### Comparison of films that contain tellurium by mean nearest-neighbour distance and work function

Runs with r2SCAN in the unnamed plane-wave code give the mean nearest-neighbour distance and work function of 7 films that contain tellurium shown below.

| crystal | crystal structure | film | mean nearest-neighbour distance (Å) | work function (eV) |
|---|---|---|---|---|
| LaScTe(100) | P4/nmm | 11.1 Å | 3.12 | 3.1 |
| ScTe(11-20) | NiAs type | 10.1 Å | 2.87 | 3.3 |
| YbTe(001) | rock salt | 12.5 Å | 3.10 | 2.9 |
| La4InTe3(100) | I4/mmm | 16.0 Å | 3.20 | 3.1 |
| Pd3Te4Se2(10-10) | – | 11 Å, Se at the surface | 2.63 | 5.4 |
| Ni3Te2(001) | P2_1/m | 15.2 Å | 2.49 | 4.7 |
| LaBiTe2O(110) | P4/nmm | 6.4 Å | 2.68 | 3.5 |

Sorting by work function roughly reverses the order by mean nearest-neighbour distance: the larger the work function, the smaller the mean nearest-neighbour distance, on the whole. Not every pair follows the rule. The work function of La4InTe3(100) is larger than that of YbTe(001), 3.1 eV against 2.9 eV, yet its mean nearest-neighbour distance, 3.20 Å, is larger than that of YbTe(001), 3.10 Å. The largest mean nearest-neighbour distance belongs to La4InTe3(100) (3.20 Å), the smallest to Ni3Te2(001) (2.49 Å).